Table of volume per atom and density for crystals of space group Cmcm

For 13 crystals of space group Cmcm, we calculated the volume per atom and density with r2SCAN in VASP, and the results are listed in the table. The mean atomic mass follows from the formula of each crystal and was not calculated.

```
crystal   volume per atom (Å³)  mean atomic mass (u)  density (g/cm³)
Ti2Pd3                  15.454                    83            8.918
SrBi2                   34.091                   169            8.209
CaBi2                   31.276                   153            8.106
NiC                      8.149                    35            7.204
LiAgPdH2                10.761                    45            6.890
NiP                     12.110                    45            6.148
BaAsF                   23.966                    77            5.341
VBiSe4                  31.225                    96            5.104
CoHO2                    7.518                    23            5.077
InBr                    32.551                    97            4.967
K2AgAs                  29.740                    65            3.643
MgAl2Cu                 16.173                    35            3.640
Na9Ga4                  25.617                    37            2.422
```

On the whole, mean atomic mass and volume per atom move in the same direction here. Crystals with a higher mean atomic mass mostly show a larger volume per atom. A counterexample is Ti2Pd3, which has a higher mean atomic mass than Na9Ga4 (83 u against 37 u) and still a volume per atom that is smaller (15.454 Å³ against 25.617 Å³). LiAgPdH2 and MgAl2Cu form another exception. LiAgPdH2 has the higher mean atomic mass (45 u against 35 u), yet its volume per atom is smaller, with 10.761 Å³ compared with 16.173 Å³ for MgAl2Cu.